# Calculated isotopically pure lattice thermal conductivity at 300 K and longitudinal speed of sound for crystals of space group P3m1

The table below lists the isotopically pure lattice thermal conductivity at 300 K and longitudinal speed of sound of 10 crystals of space group P3m1, all calculated with PBEsol in the unnamed code.

```
crystal       lattice thermal conductivity at 300 K, single isotopes (W/(m K))  longitudinal speed of sound (km/s)
Hg6Te3Se2S                                                                0.46                                 2.8
Cd5HgTe4Se2                                                               1.82                                 3.2
InCuSe2                                                                   4.79                                 3.8
In6Sb2AsP3                                                                8.37                                 4.0
Zn6Te3Se2S                                                                7.50                                 4.1
Ga4In2Sb3As3                                                             13.36                                 4.1
Ga3InSb2As2                                                              14.88                                 4.2
AlGa2SbAs2                                                               21.03                                 4.7
Al6SbAs3P2                                                               24.34                                 6.0
Al5GaN6                                                                 134.52                                 9.7
```

Al5GaN6 gave the highest longitudinal speed of sound of all the crystals listed (9.7 km/s), and Hg6Te3Se2S gave the lowest longitudinal speed of sound (2.8 km/s). A higher longitudinal speed of sound tended to go with a higher isotopically pure lattice thermal conductivity at 300 K in this set. The tendency did not hold for Zn6Te3Se2S and In6Sb2AsP3. Although the longitudinal speed of sound of Zn6Te3Se2S was higher (4.1 km/s, compared with 4.0 km/s), its isotopically pure lattice thermal conductivity at 300 K came out lower (7.50 W/(m K), compared with 8.37 W/(m K)). Splitting the table gave a mean longitudinal speed of sound of 6.8 km/s for the 3 crystals that contain aluminium and of 3.7 km/s for the rest.